**Films with (100) faces: mean nearest-neighbour distance, surface energy, density of states near the Fermi level and work function**

For 7 films with (100) faces, the mean nearest-neighbour distance, surface energy, density of states near the Fermi level and work function were calculated with AM05 in SIESTA 5.4.2. The results are listed in the table below.

| crystal | crystal structure | film | mean nearest-neighbour distance (Å) | surface energy (J/m²) | DOS within 0.2 eV of the Fermi level (states/eV per atom) | work function (eV) |
|---|---|---|---|---|---|---|
| HfPtSi2(100) | Pmn2_1 | 8.2 Å | 2.534 | 1.41 | 0.38 | 4.1 |
| LaNi2Ge2(100) | I4/mmm | 4.2 Å | 2.410 | 1.51 | 0.85 | 3.7 |
| InNi2Sb(100) | Pmn2_1 | 3.8 Å | 2.487 | 1.19 | 0.75 | 4.1 |
| La2Bi(100) | I4/mmm | 9.3 Å | 3.307 | 0.93 | 1.36 | 2.1 |
| WO2(100) | rutile | 10.0 Å | 1.932 | 1.68 | 0.32 | 5.8 |
| ZnAl4Cu(100) | I422 | 12.4 Å | 2.520 | 1.38 | 0.40 | 4.1 |
| Y2AlNi2(100) | Immm | 8.3 Å | 2.564 | 1.68 | 0.87 | 3.1 |

There is a general tendency for the work function to be smaller where the density of states near the Fermi level is higher. No crystal in the table exceeds the density of states near the Fermi level of La2Bi(100), which is 1.36 states/eV per atom, and none falls below that of WO2(100), which is 0.32 states/eV per atom.